The table lists the mean nearest-neighbour distance and surface energy of 11 films with (11-20) faces, all calculated with MACE-MPA-0 in MACE 0.3.16.

| crystal | crystal structure | film | mean nearest-neighbour distance (Å) | surface energy (J/m²) |
|---|---|---|---|---|
| WN(11-20) | WC type | 7.2 Å | 2.090 | 2.19 |
| Cd4TeS3(11-20) | R-3m | 5.8 Å | 2.736 | 0.47 |
| ZnHgTeS(11-20) | R3m | 4.3 Å | 2.435 | 0.12 |
| In2SbP(11-20) | R-3m | 3.9 Å | 2.681 | 0.30 |
| TiMnSb2(11-20) | P-3m1 | 8.0 Å | 2.733 | 0.98 |
| TaNbCN(11-20) | P3m1 | 8.9 Å | 2.145 | 2.39 |
| TiSiC2(11-20) | R3m | 4.8 Å | 1.863 | 2.01 |
| In2SbAs(11-20) | R3m | 4.5 Å | 2.679 | 0.34 |
| Co3Ge2(11-20) | P-6m2 | 5.8 Å | 2.383 | 1.43 |
| ScTaN2(11-20) | P6_3/mmc | 4.6 Å | 2.061 | 2.41 |
| CoNiPt(11-20) | P3m1 | 6.6 Å | 2.452 | 2.09 |

In general, a larger mean nearest-neighbour distance goes with a lower surface energy in this table. An exception is TiMnSb2(11-20) against ZnHgTeS(11-20): TiMnSb2(11-20) has the larger mean nearest-neighbour distance of the two (2.733 Å against 2.435 Å), yet its surface energy of 0.98 J/m² is higher than that of ZnHgTeS(11-20) (0.12 J/m²). ZnHgTeS(11-20) and CoNiPt(11-20) have nearly the same mean nearest-neighbour distance (2.435 Å and 2.452 Å) but clearly different surface energies: 0.12 J/m² and 2.09 J/m². Of all entries, Cd4TeS3(11-20) shows the largest mean nearest-neighbour distance and TiSiC2(11-20) the smallest, with 2.736 Å and 1.863 Å respectively.